Collected below are the Fermi velocity and density of states near the Fermi level of 8 crystals of three elements, obtained from rev-vdW-DF2 calculations carried out with VASP 6.6.1. The crystal structures had been relaxed beforehand with LDA. The column for mean atomic mass stands apart from the others, being derived from the formula rather than calculated.

```
crystal  structure  mean Fermi velocity (×10⁵ m/s)  DOS within 0.2 eV of the Fermi level (states/eV per atom)  mean atomic mass (u)
LiFeS2       P-3m1                            1.32                                                       0.85                  31.7
LiVS2        P-3m1                            3.00                                                       0.43                  30.5
LiTiS2       P-3m1                            3.93                                                       0.48                  29.7
ZnSiAs2       P3m1                            4.13                                                       0.21                  60.8
CdSiAs2       P3m1                            4.15                                                       0.36                  72.6
MnAl2Ni     P4/mmm                            4.55                                                       0.44                  41.9
SiSnAs2       P3m1                            5.65                                                       0.41                  74.2
SiPbAs2       P3m1                            6.38                                                       0.35                  96.3
```

Where the mean atomic mass is higher, the Fermi velocity is usually higher too. Counter to this trend, the mean atomic mass of LiFeS2 (31.7 u) is higher than that of LiTiS2 (29.7 u), and yet the Fermi velocity of LiFeS2 (1.32 ×10⁵ m/s) is lower than that of LiTiS2 (3.93 ×10⁵ m/s). The highest Fermi velocity in the table, 6.38 ×10⁵ m/s, belongs to SiPbAs2, whereas LiFeS2 has the lowest, 1.32 ×10⁵ m/s.